The table lists the density and mean nearest-neighbour distance of 19 crystals of three elements, calculated with GFN1-xTB in tblite 0.8.0. The mean atomic mass follows directly from the formula and is not a calculated value.

| crystal | structure | density (g/cm³) | mean nearest-neighbour distance (Å) | mean atomic mass (u) |
|---|---|---|---|---|
| B4AsN3 | Pmm2 | 4.354 | 1.6400 | 20.02 |
| Si4GeC5 | Imm2 | 3.550 | 1.9396 | 24.50 |
| B3AsP2 | Imm2 | 3.799 | 1.9878 | 28.22 |
| Si3Ge2C3 | P3m1 | 3.734 | 1.9176 | 33.19 |
| Ti4GeC3 | P-43m | 4.149 | 2.1006 | 37.52 |
| Al2AsP | R3m | 3.095 | 2.3854 | 39.96 |
| ZrTi7N4 | Amm2 | 5.375 | 2.0137 | 40.19 |
| HfTi3N4 | P4/mmm | 8.304 | 2.0506 | 47.26 |
| Si6PbC | R3m | 3.896 | 2.2196 | 48.47 |
| Cu3AgCl4 | P-43m | 4.105 | 2.4130 | 55.04 |
| Co3PtSi4 | R3 | 7.999 | 2.4030 | 60.53 |
| TaSi5Ge6 | C2 | 4.557 | 2.4477 | 63.10 |
| Si4GeSn3 | Cm | 4.422 | 2.4887 | 67.64 |
| In8AsP7 | Cm | 4.690 | 2.5860 | 75.64 |
| SiGe5Sn2 | Ama2 | 5.078 | 2.4946 | 78.58 |
| In2AsP | Pmc2_1 | 5.113 | 2.5915 | 83.88 |
| W2SeS3 | Pm | 8.638 | 2.4329 | 90.47 |
| Ag2IBr | P4mm | 5.979 | 2.8699 | 105.64 |
| CdPb5Se6 | C2/m | 8.592 | 2.9108 | 135.19 |

The largest mean nearest-neighbour distance belongs to CdPb5Se6, at 2.9108 Å, and the smallest mean nearest-neighbour distance to B4AsN3, at 1.6400 Å. As a tendency, the mean atomic mass is higher where the mean nearest-neighbour distance is larger. In8AsP7 and W2SeS3 go against it. Although the mean nearest-neighbour distance of In8AsP7 (2.5860 Å) is larger than that of W2SeS3 (2.4329 Å), its mean atomic mass (75.64 u) is lower than the 90.47 u of W2SeS3. Compare Al2AsP (mean nearest-neighbour distance 2.3854 Å, mean atomic mass 39.96 u) with W2SeS3 (mean nearest-neighbour distance 2.4329 Å, mean atomic mass 90.47 u): close in mean nearest-neighbour distance, clearly apart in mean atomic mass.